For 10 point defects in crystals that contain oxygen, the outward shift of the neighbours and maximum shift of a host atom were calculated with rigid-ion Morse. The calculations were performed with LAMMPS 22 Jul 2025, and the results are collected in the table.

```
crystal    crystal structure                                                                        defect  mean outward shift of neighbours (Å)  max. shift of a host atom (Å)
ZrTi3O8                   Cm                             Zr-on-Ti antisite (site 3 of 3), cell of 36 atoms                                 0.102                           0.14
Sc3AlO6                   R3                                           Sc-on-Al antisite, cell of 40 atoms                                 0.101                           0.13
Si3GeO8                 C2/m                             Ge-on-Si antisite (site 2 of 2), cell of 36 atoms                                 0.041                           0.05
Si2GeSnO8               Cmmm                                           Ge-on-Si antisite, cell of 24 atoms                                 0.035                           0.05
MgZnO2                  P3m1                                           Mg-on-Zn antisite, cell of 36 atoms                                 0.023                           0.03
MgZn2O3                 P31m                             Mg-on-Zn antisite (site 2 of 2), cell of 36 atoms                                 0.021                           0.02
MgZn3O4                Pm-3m                                           Zn-on-Mg antisite, cell of 32 atoms                                -0.014                           0.01
Mg2ZnO3                 Immm  Zn-on-Mg antisite, +1.5% biaxial strain in the (001) plane, cell of 30 atoms                                -0.015                           0.02
Mg3ZnO4                   Pm                             Zn-on-Mg antisite (site 2 of 3), cell of 32 atoms                                -0.025                           0.03
SiGeO4                I4_1md                                           Si-on-Ge antisite, cell of 48 atoms                                -0.040                           0.04
```

The largest maximum shift of a host atom in the table is found for the Zr-on-Ti antisite in ZrTi3O8, at 0.14 Å, and the smallest for the Zn-on-Mg antisite in MgZn3O4, at 0.01 Å. In general, a larger maximum shift of a host atom is accompanied by a larger outward shift of the neighbours. This trend is not followed by the Si-on-Ge antisite in SiGeO4 and the Mg-on-Zn antisite in MgZn2O3. For the Si-on-Ge antisite in SiGeO4, the maximum shift of a host atom is 0.04 Å and the outward shift of the neighbours is -0.040 Å, while for the Mg-on-Zn antisite in MgZn2O3 they are 0.02 Å and 0.021 Å. Thus the maximum shift of a host atom of the Si-on-Ge antisite in SiGeO4 is larger, but its outward shift of the neighbours is smaller.